**Minimum direct gap and ionisation energy of films that contain aluminium**

Minimum direct gap and ionisation energy, calculated with PBEsol in VASP 6.6.1, for 13 films that contain aluminium. Values are below. Crystal structures: relaxed with PBE first. The values here were calculated on those.

```
crystal            crystal structure    film  minimum direct gap (eV)  ionisation energy (eV)
AlGa2SbAs2(11-20)               P3m1   6.3 Å                     0.41                     5.0
Al2TeC(11-20)                    R3m  11.0 Å                     0.60                     4.6
Al2CS(11-20)                     R3m   8.6 Å                     0.80                     4.6
InAlSb2(11-20)                  P3m1   6.8 Å                     0.93                     5.0
Al2PN(11-20)                    P3m1   8.7 Å                     1.05                     5.1
AlAs(110)                zinc blende  16.2 Å                     1.50                     5.3
AlAgSe2(110)                   I-42d   8.5 Å                     1.74                     5.8
ScAlN2(11-20)                   P3m1   8.4 Å                     2.20                     4.3
AlP(110)                 zinc blende   3.9 Å                     2.37                     6.1
AlBiO3(11-20)                    R3c   5.4 Å                     2.44                     5.2
AlN(10-10)                  wurtzite   5.4 Å                     2.62                     5.7
LiAlO2(11-20)                   R-3m   7.1 Å                     3.26                     5.7
Al2O3(10-11)                    R-3c   9.9 Å                     3.62                     7.1
```

Sorting by ionisation energy roughly sorts by minimum direct gap too. A higher ionisation energy mostly goes with a larger minimum direct gap. Not all pairs follow. For AlGa2SbAs2(11-20), ionisation energy is 5.0 eV and minimum direct gap is 0.41 eV. For ScAlN2(11-20), ionisation energy is 4.3 eV and minimum direct gap is 2.20 eV. So the higher ionisation energy comes with the smaller minimum direct gap here. For ionisation energy, Al2O3(10-11) is at the top with 7.1 eV and ScAlN2(11-20) at the bottom with 4.3 eV. Of these crystals, 3 contain oxygen. Their ionisation energies average 6.0 eV, against 5.1 eV for the others. Similar ionisation energy, different minimum direct gap: Al2PN(11-20) (5.1 eV, 1.05 eV) and AlBiO3(11-20) (5.2 eV, 2.44 eV).